The effective hole mass and minimum optical phonon frequency of crystals that contain arsenic

The following table lists 11 crystals that contain arsenic together with their effective hole mass and minimum optical phonon frequency, values that were obtained from PBEsol calculations carried out in GPAW.

| crystal | structure | hole mass (mₑ) | min. optical phonon at Γ (cm⁻¹) |
|---|---|---|---|
| AlGaInAs3 | Imm2 | 0.090 | 56.28 |
| Al2GaSb2As | Imm2 | 0.124 | 61.75 |
| AlGaSbAs | I2_12_12_1 | 0.125 | 65.13 |
| Al2GaSbAs2 | Imm2 | 0.166 | 66.06 |
| Al4Sb3As | I-42m | 0.186 | 66.97 |
| BeCdSi2As4 | I-4 | 0.192 | 70.77 |
| CaMg2As2 | P-3m1 | 0.231 | 110.48 |
| AlB2AsP2 | I-4m2 | 0.280 | 142.07 |
| AlBAsN | P3m1 | 0.315 | 129.44 |
| BaCdAsF | P4/nmm | 0.348 | 58.91 |
| ZrCoAs | half-Heusler | 1.188 | 224.75 |

Looking across the table, the minimum optical phonon frequency is mostly higher where the effective hole mass is larger, even if this does not hold for every pair of crystals. The comparison between BaCdAsF and Al4Sb3As does not fit this picture. The effective hole mass of BaCdAsF is 0.348 mₑ, larger than the 0.186 mₑ of Al4Sb3As, but the minimum optical phonon frequency of BaCdAsF is lower, at 58.91 cm⁻¹ compared with 66.97 cm⁻¹. For the 7 crystals that contain aluminium, the effective hole mass averages 0.184 mₑ, whereas for the remaining crystals it averages 0.490 mₑ. Within this set, ZrCoAs has the largest effective hole mass, at 1.188 mₑ, whereas AlGaInAs3 has the smallest effective hole mass, at 0.090 mₑ.